Calculated work function, mean nearest-neighbour distance and net spin moment per atom for single layers

Here are 7 single layers. For each I give the work function, mean nearest-neighbour distance and net spin moment per atom as I calculated them at the PBEsol level with VASP.

```
crystal,work function (eV),mean nearest-neighbour distance (Å),net moment per atom (μB)
FeTe,4.3,2.5277,0.92
TiF3,4.7,1.9759,0.25
VCrI6,5.2,2.6941,0.62
CoPd5Cl2,5.4,2.5684,0.54
HfVO4,5.9,1.9660,0.17
TaV2S6,6.0,2.3580,0.15
NiCuO4,7.6,1.8545,0.13
```

Where the net spin moment per atom is larger, the work function is mostly smaller. One case that goes against this is VCrI6 and TiF3: VCrI6 has the larger net spin moment per atom of the two (0.62 μB against 0.25 μB), yet its work function of 5.2 eV is larger than the 4.7 eV of TiF3.